A table of volume per atom and electronic permittivity for crystals that contain silicon

For 11 crystals that contain silicon, the volume per atom and electronic permittivity were calculated with PBEsol, using VASP 6.6.1. The results are gathered in the table below.

```
crystal     structure  volume per atom (Å³)  electronic relative permittivity
Si2SnO6            C2                  14.1                              2.83
SiGeSnCO8        Imm2                  11.7                              3.50
Zn3Si2GeN6       C2/m                   8.9                              7.31
ZrTiSi2O8          Pm                  18.8                              2.67
ZrHfSi2O8        Imm2                  10.2                              4.50
ThSiO4       I4_1/amd                  13.4                              3.76
HfSiO4           Cmmm                  10.1                              4.32
TiSi4GeN8       F-43m                   9.0                              6.82
SiGeSn2O8          Pm                  10.4                              4.34
SiGeSnN4           Cc                  11.9                              5.89
Si3N4           Fd-3m                   8.3                              5.30
```

The volume per atom and the electronic permittivity tend to move in opposite directions: where the volume per atom is larger, the electronic permittivity is mostly lower. We should not read too much into this tendency. For SiGeSnN4 the volume per atom is 11.9 Å³ and for HfSiO4 it is 10.1 Å³, so SiGeSnN4 has the larger volume per atom. Its electronic permittivity, however, is higher, at 5.89 against 4.32. The electronic permittivity ranges from 2.67 for ZrTiSi2O8 to 7.31 for Zn3Si2GeN6. The mean electronic permittivity is 3.70 for the 7 crystals that contain oxygen, and 6.33 for those that do not. Although SiGeSnCO8 and SiGeSnN4 differ little in volume per atom (11.7 Å³ against 11.9 Å³), their electronic permittivities are clearly apart: 3.50 against 5.89.